## Computed Poisson's ratio, maximum zone-centre phonon frequency without LO shift and elastic constant C13 for crystals that contain oxygen

For 13 crystals that contain oxygen, the Poisson's ratio, maximum zone-centre phonon frequency without LO shift and elastic constant C13 were calculated with r2SCAN using the unnamed code. The results are tabulated below.

<table>
<tr><th>crystal</th><th>structure</th><th>Poisson's ratio</th><th>max. phonon at Γ, no LO shift (cm⁻¹)</th><th>C13 (GPa)</th></tr>
<tr><td>ScSbO4</td><td>I-4</td><td>0.2169</td><td>916</td><td>4.48</td></tr>
<tr><td>In2MoO6</td><td>P4_2/mnm</td><td>0.3261</td><td>811</td><td>136.57</td></tr>
<tr><td>MgO</td><td>P4_2/mnm</td><td>0.3441</td><td>626</td><td>99.08</td></tr>
<tr><td>La4Y2O9</td><td>R3</td><td>0.3657</td><td>547</td><td>85.96</td></tr>
<tr><td>ScAlO3</td><td>R-3</td><td>0.2890</td><td>709</td><td>123.69</td></tr>
<tr><td>BaCaSn2O6</td><td>P4/mmm</td><td>0.2578</td><td>808</td><td>88.78</td></tr>
<tr><td>AlInO3</td><td>R-3c</td><td>0.3287</td><td>724</td><td>94.40</td></tr>
<tr><td>AlBO3</td><td>R-3c</td><td>0.2244</td><td>1266</td><td>93.28</td></tr>
<tr><td>Zn2CdO3</td><td>P6_3mc</td><td>0.3957</td><td>582</td><td>103.67</td></tr>
<tr><td>LuGaIn2O6</td><td>P-6m2</td><td>0.3442</td><td>689</td><td>110.19</td></tr>
<tr><td>LaScIn2O6</td><td>P-6m2</td><td>0.4256</td><td>606</td><td>77.56</td></tr>
<tr><td>CaCuO2</td><td>P4/mmm</td><td>0.2706</td><td>601</td><td>34.24</td></tr>
<tr><td>HfGeO4</td><td>P-42_1m</td><td>0.2742</td><td>828</td><td>158.84</td></tr>
</table>

The maximum zone-centre phonon frequency without LO shift ranged from 547 cm⁻¹ for La4Y2O9 up to 1266 cm⁻¹ for AlBO3. In most cases, a crystal with a higher Poisson's ratio showed a lower maximum zone-centre phonon frequency without LO shift. One case ran the other way: AlInO3, with the higher Poisson's ratio (0.3287 against 0.2706 for CaCuO2), had a maximum zone-centre phonon frequency without LO shift of 724 cm⁻¹, higher than the 601 cm⁻¹ of CaCuO2. For the 3 crystals that contain aluminium, the mean maximum zone-centre phonon frequency without LO shift came to 900 cm⁻¹. For the remaining crystals it came to 701 cm⁻¹.